**Computed minimum direct gaps for crystals of space group P4/mmm**

Using PBEsol in FLEUR MaX-R8.1, we calculated the minimum direct gaps of 9 crystals of space group P4/mmm, and the results are listed below. For the record, PBE was used to relax the crystal structures before these values were calculated. The column for mean atomic mass is taken from the formula of each crystal, not from the calculations.

| crystal | mean atomic mass (u) | minimum direct gap (eV) |
|---|---|---|
| Li2ClF | 17.1 | 6.420 |
| Na2Hf2O5 | 53.7 | 2.483 |
| LiLaTi2O6 | 33.8 | 2.173 |
| CaTi2PbO6 | 43.9 | 2.003 |
| SrTi2PbO6 | 48.7 | 1.963 |
| BaTi2PbO6 | 53.6 | 1.897 |
| Cs2GePbI6 | 130.7 | 0.818 |
| CsSnBrCl2 | 80.5 | 0.575 |
| NaLaAsI | 90.9 | 0.225 |

At the top end of the minimum direct gap range sits Li2ClF with 6.420 eV, and at the bottom end sits NaLaAsI with 0.225 eV. Crystals with a higher mean atomic mass tend to have a smaller minimum direct gap, though there are exceptions.

Exceptions exist. For Na2Hf2O5, the mean atomic mass is 53.7 u and the minimum direct gap 2.483 eV, for CaTi2PbO6 they are 43.9 u and 2.003 eV, so the mean atomic mass of Na2Hf2O5 is higher while its minimum direct gap is larger. The series CaTi2PbO6 2.003 eV, SrTi2PbO6 1.963 eV, BaTi2PbO6 1.897 eV swaps a single element for the next one down the same group, and the minimum direct gap goes down each time.